For 10 crystals of the WC type, the elastic constant C13, lattice parameter c and longitudinal speed of sound were calculated with PET-OMat-S using UPET 0.3.1 and are given below.

```
crystal  C13 (GPa)  c (Å)  longitudinal speed of sound (km/s)
CoAg            69   4.58                               4.378
NiPd           130   4.24                               4.948
FePd           105   4.32                               4.986
CoCu            89   4.23                               5.367
TaC            137   2.88                               5.663
TaP            136   3.34                               5.739
WP             155   3.21                               5.896
TaN            154   2.89                               6.536
WC             175   2.85                               6.886
MoP            146   3.20                               7.395
```

- Crystals with a higher elastic constant C13 tend to have a higher longitudinal speed of sound as well.
- Compared with CoCu, NiPd has a higher elastic constant C13, 130 GPa against 89 GPa, and nevertheless a lower longitudinal speed of sound, 4.948 km/s against 5.367 km/s.
- A further exception is WP: its elastic constant C13 is higher than that of MoP (155 GPa against 146 GPa), yet its longitudinal speed of sound is lower (5.896 km/s against 7.395 km/s).
- A mean longitudinal speed of sound of 6.343 km/s is found for the 3 crystals that contain phosphorus, against 5.538 km/s for all others.
- At the extremes of longitudinal speed of sound lie MoP, with 7.395 km/s, and CoAg, with 4.378 km/s.